Volume per atom, density of states near the Fermi level and density for crystals that contain zirconium

For 11 crystals that contain zirconium, the table shows volume per atom, density of states near the Fermi level and density. These are results of SCAN calculations run in VASP 6.6.1. Mean atomic mass is taken from the formula rather than calculated.

```
crystal     structure  volume per atom (Å³)  mean atomic mass (u)  DOS within 0.2 eV of the Fermi level (states/eV per atom)  density (g/cm³)
ZrB2           P6/mmm                10.237                  37.6                                                        0.1             6.10
ZrC          P6_3/mmc                15.366                  51.6                                                        0.1             5.58
ZrN         NiAs type                12.030                  52.6                                                        0.3             7.26
ZrHf2RuN4        Pmmm                11.176                  75.7                                                        0.3            11.24
Zr2Ni          I4/mcm                18.081                  80.4                                                        0.9             7.38
ZrInNi2      P6_3/mmc                15.703                  80.9                                                        0.6             8.55
ZrRu3C          Pm-3m                13.349                  81.3                                                        0.3            10.11
ZrHf2CN           R3m                14.522                  94.8                                                        0.7            10.84
ZrPd3      Cu3Au type                15.804                 102.6                                                        0.4            10.78
Zr3Hg           Pm-3n                21.441                 118.6                                                        0.7             9.18
ZrHg3      Cu3Au type                21.076                 173.2                                                        0.8            13.65
```

Crystals with a higher density of states near the Fermi level mostly have a larger volume per atom as well. One exception: ZrN has a higher density of states near the Fermi level than ZrC, 0.3 states/eV per atom against 0.1 states/eV per atom, but a smaller volume per atom, 12.030 Å³ against 15.366 Å³. The same holds for ZrHf2CN compared with ZrPd3. The density of states near the Fermi level of ZrHf2CN, 0.7 states/eV per atom, is higher than the 0.4 states/eV per atom of ZrPd3, yet its volume per atom, 14.522 Å³, is smaller than 15.804 Å³. The 3 crystals that contain nitrogen have a mean volume per atom of 12.576 Å³. The others average 16.382 Å³.